**How crystals of space group Cmmm that contain silicon differ in lattice parameter a, shear modulus and band gap**

Calculations with PBEsol in Quantum ESPRESSO give the lattice parameter a, shear modulus and band gap of 13 crystals of space group Cmmm that contain silicon, collected in the table below.

<table>
<tr><th>crystal</th><th>a (Å)</th><th>shear modulus (GPa)</th><th>band gap (eV)</th></tr>
<tr><td>ScZrCo4Si4</td><td>5.256</td><td>109</td><td>0.00</td></tr>
<tr><td>SrLaCu4Si4</td><td>5.804</td><td>67</td><td>0.00</td></tr>
<tr><td>ScHfCo4Si4</td><td>5.240</td><td>108</td><td>0.00</td></tr>
<tr><td>SiGe2SnO8</td><td>6.229</td><td>130</td><td>1.78</td></tr>
<tr><td>ZrSiO4</td><td>6.370</td><td>126</td><td>1.39</td></tr>
<tr><td>Si2SnPbO8</td><td>6.349</td><td>107</td><td>0.96</td></tr>
<tr><td>Si3GeO8</td><td>5.991</td><td>187</td><td>3.87</td></tr>
<tr><td>TiSiO4</td><td>6.238</td><td>150</td><td>1.08</td></tr>
<tr><td>HfSiGe2O8</td><td>6.214</td><td>134</td><td>2.31</td></tr>
<tr><td>Si3SnO8</td><td>6.040</td><td>161</td><td>3.37</td></tr>
<tr><td>SiGe2PbO8</td><td>6.251</td><td>108</td><td>0.70</td></tr>
<tr><td>ZrHfNi4Si4</td><td>5.264</td><td>89</td><td>0.00</td></tr>
<tr><td>LaYRu4Si4</td><td>5.893</td><td>81</td><td>0.00</td></tr>
</table>

By and large, the higher the shear modulus, the larger the band gap. ScZrCo4Si4 and Si2SnPbO8 go against this tendency. ScZrCo4Si4 has the higher shear modulus (109 GPa against 107 GPa), yet its band gap is smaller than that of Si2SnPbO8: 0.00 eV compared with 0.96 eV.

A further case is TiSiO4 set beside SiGe2SnO8. Here the higher shear modulus belongs to TiSiO4, 150 GPa against 130 GPa, yet TiSiO4 comes out with a band gap of 1.08 eV, which is smaller than the 1.78 eV of SiGe2SnO8. Si3GeO8 tops the list for shear modulus with 187 GPa, while SrLaCu4Si4 comes last with 67 GPa. The 8 crystals that contain oxygen have a mean shear modulus of 138 GPa, the others one of 91 GPa.